Calculations with PBEsol in VASP supplied the density, mean nearest-neighbour distance and net spin moment per atom shown here for 11 crystals of two elements. Mean atomic mass is not a calculated result but follows from the chemical formula.

```
crystal  structure  mean atomic mass (u)  density (g/cm³)  mean nearest-neighbour distance (Å)  net moment per atom (μB)
MnAl2       P4/mmm                    36              3.9                                 2.48                       0.4
Co5N8        F-43m                    31              5.5                                 1.81                       0.1
FeN      rock salt                    35              7.2                                 2.00                       0.0
TiFe2     P6_3/mmc                    53              7.5                                 2.43                       0.4
FeCu       WC type                    60              8.8                                 2.47                       1.2
CoRh2     fluorite                    88             10.1                                 2.41                       1.0
CoPd3       P4/mmm                    95             11.3                                 2.60                       0.7
TaMn2     P6_3/mmc                    97             12.7                                 2.48                       0.1
Co2W        I4/mmm                   101             13.9                                 2.49                       0.7
MnW           Cmmm                   119             14.8                                 2.55                       0.6
EuPt3        Fm-3m                   184             17.2                                 2.85                       1.6
```

Among all entries, EuPt3 shows the largest mean nearest-neighbour distance (2.85 Å) and Co5N8 the smallest (1.81 Å). Across the table, mean nearest-neighbour distance mostly increases along with mean atomic mass, so a higher mean atomic mass tends to mean a larger mean nearest-neighbour distance. Consider CoRh2 and MnAl2. Although the mean atomic mass of CoRh2 is higher (88 u against 36 u), its mean nearest-neighbour distance is smaller: 2.41 Å against 2.48 Å.